## Calculated distance to the site's neighbours and change in volume per atom of point defects in crystals that contain selenium

The table below gives the distance to the site's neighbours and change in volume per atom of 12 point defects in crystals that contain selenium. All values were obtained from PBEsol calculations carried out in GPAW.

| crystal | crystal structure | defect | mean distance to neighbours (Å) | change in volume (%) |
|---|---|---|---|---|
| Sn2SeS3 | Imm2 | 25% Al | 2.4527 | -5.55 |
| ZnCdSe2 | P-4m2 | 25% Cu | 2.4148 | -4.29 |
| Ge3TeSeS | Cm | P-doped, cell of 24 atoms | 2.6488 | -2.60 |
| Sn4Se3S5 | R3m | 12.5% Ga | 2.5340 | -2.21 |
| Cu2ZnSnSe4 | I-4 | Ge-doped, cell of 32 atoms | 2.4418 | -1.35 |
| ZnCd3Se4 | P3m1 | 6.25% As | 2.5705 | -0.28 |
| SnPb3Se4 | Pm-3m | 25% Cl | 3.0366 | 0.66 |
| Pb3SeS2 | P2/m | Bi-doped, cell of 24 atoms | 3.0745 | 1.01 |
| GaIn2Te2Se | P3m1 | 12.5% Pb | 3.1171 | 1.42 |
| TiWBSe | P-6m2 | I-doped, cell of 32 atoms | 2.8705 | 2.00 |
| MgCdSeS | R3m | 14.3% Br | 2.8041 | 2.28 |
| Cd2TeSe | R3m | I-doped, cell of 28 atoms | 3.0398 | 3.25 |

The largest change in volume per atom in the table is that of I-doped Cd2TeSe (3.25 %), and the smallest is that of Sn2SeS3 with 25% Al (-5.55 %). The distance to the site's neighbours and the change in volume per atom broadly increase together across the table. This tendency is not without exceptions. Bi-doped Pb3SeS2 has a larger distance to the site's neighbours than MgCdSeS with 14.3% Br (3.0745 Å against 2.8041 Å), yet its change in volume per atom is smaller (1.01 % against 2.28 %). A further exception is P-doped Ge3TeSeS: its distance to the site's neighbours of 2.6488 Å is larger than that of Ge-doped Cu2ZnSnSe4 (2.4418 Å), yet its change in volume per atom, -2.60 %, is smaller than the -1.35 % found for Ge-doped Cu2ZnSnSe4. The distance to the site's neighbours of Sn2SeS3 with 25% Al (2.4527 Å) is close to that of Ge-doped Cu2ZnSnSe4 (2.4418 Å), whereas their changes in volume per atom differ appreciably (-5.55 % and -1.35 %).